Using MACE 0.3.16 at the MACE-MPA-0+D3(BJ) level, we have calculated the density and maximum zone-centre phonon frequency without LO shift of 6 crystals that contain lithium, and the table below sets them side by side. Only the mean atomic mass stands apart from the calculated values, because it is determined by the formula.

| crystal | density (g/cm³) | max. phonon at Γ, no LO shift (cm⁻¹) | mean atomic mass (u) |
|---|---|---|---|
| LiH3CO3 (Pna2_1) | 1.46 | 3414.1 | 8.75 |
| LiNbAlSbO6 (Pm) | 4.58 | 813.8 | 34.46 |
| CsLiNb2O6 (R3) | 3.97 | 766.6 | 42.17 |
| Li8SnO6 (P6_3cm) | 3.01 | 655.5 | 18.01 |
| Rb2LiFeF6 (P-3m1) | 3.51 | 562.5 | 34.77 |
| NaLiNb2Br12 (Pc) | 4.17 | 280.4 | 73.41 |

We can see a general tendency here: where the mean atomic mass is higher, the maximum zone-centre phonon frequency without LO shift is mostly lower. Looking closely, LiNbAlSbO6 and Li8SnO6 do not fit the pattern. The mean atomic mass is 34.46 u for LiNbAlSbO6 and 18.01 u for Li8SnO6, while the maximum zone-centre phonon frequency without LO shift is 813.8 cm⁻¹ for LiNbAlSbO6 and 655.5 cm⁻¹ for Li8SnO6, so the maximum zone-centre phonon frequency without LO shift of LiNbAlSbO6 is higher. In the table, LiH3CO3 has the highest maximum zone-centre phonon frequency without LO shift and NaLiNb2Br12 the lowest, with values of 3414.1 cm⁻¹ and 280.4 cm⁻¹ respectively.